SIESTA 5.4.2 calculations with vdW-DF-cx gave the mean nearest-neighbour distance and band gap of the 15 crystals of space group I4/mmm that contain oxygen in the table.

```
crystal   mean nearest-neighbour distance (Å)  band gap (eV)
Ca2GeO4                                  2.00            2.8
Ba2SnO4                                  2.24            2.4
Sr3SeO2                                  2.57            2.3
Ca3SeO2                                  2.39            2.3
Sr2TiO4                                  2.11            2.0
Ba3SeO2                                  2.71            1.9
Li3SbO4                                  2.05            1.4
K4Br2O                                   2.79            1.1
Nb2O5                                    1.91            0.9
Mg3Cd2O5                                 2.18            0.9
La2PtO4                                  2.10            0.0
Ba3Mo2O7                                 2.20            0.0
Pb4Bi2O                                  2.77            0.0
La2CuO4                                  2.14            0.0
Pb3SeO2                                  2.57            0.0
```

Sr2TiO4 and La2PtO4 have nearly the same mean nearest-neighbour distance (2.11 Å and 2.10 Å) but clearly different band gaps (2.0 eV and 0.0 eV). A plot of band gap against mean nearest-neighbour distance for these crystals would show scatter rather than a trend.